This entry records outward shift of the neighbours and maximum shift of a host atom for 11 point defects in crystals that contain arsenic. None of the values are measured: each comes from an r2SCAN calculation in the unnamed plane-wave code.

| crystal | crystal structure | defect | mean outward shift of neighbours (Å) | max. shift of a host atom (Å) |
|---|---|---|---|---|
| BaCuAs | P6_3/mmc | Ba vacancy, cell of 23 atoms | −0.024 | 0.068 |
| La2Al2GaAs | Imm2 | As-on-Ga antisite, cell of 30 atoms | 0.062 | 0.074 |
| Al3Ga3Bi2As4 | Cm | Ga-on-As antisite (site 2 of 2), cell of 48 atoms | −0.025 | 0.117 |
| In6SbAs5 | Pm | In vacancy (site 3 of 6), cell of 23 atoms | −0.195 | 0.266 |
| In4AsP3 | P-43m | As vacancy, cell of 31 atoms | −0.270 | 0.270 |
| Al3SbAs2 | I-4m2 | As vacancy, cell of 53 atoms | −0.164 | 0.274 |
| RuAs2 | Pnnm | As vacancy, cell of 23 atoms | 0.175 | 0.298 |
| In7As5P2 | R3m | As vacancy (site 2 of 5), cell of 41 atoms | −0.311 | 0.344 |
| Ga2In3As5 | R3m | Ga vacancy (site 2 of 2), cell of 39 atoms | −0.175 | 0.530 |
| Ga4In3Sb6As | Cm | In vacancy (site 2 of 3), cell of 27 atoms | −0.362 | 0.565 |
| In5Sb2AsP2 | Cm | In vacancy (site 2 of 5), cell of 29 atoms | −0.642 | 2.356 |

The largest maximum shift of a host atom in the table belongs to the In vacancy in In5Sb2AsP2 (2.356 Å), and the smallest to the Ba vacancy in BaCuAs (0.068 Å). Taken across the table, the crystals with the larger outward shift of the neighbours mostly show the smaller maximum shift of a host atom. The As vacancy in RuAs2 goes against this: its outward shift of the neighbours is larger than that of the Ga-on-As antisite in Al3Ga3Bi2As4 (0.175 Å against −0.025 Å), yet its maximum shift of a host atom is larger (0.298 Å against 0.117 Å). Taking only the 3 crystals that contain phosphorus gives a mean maximum shift of a host atom of 0.990 Å. The rest of the table gives 0.274 Å.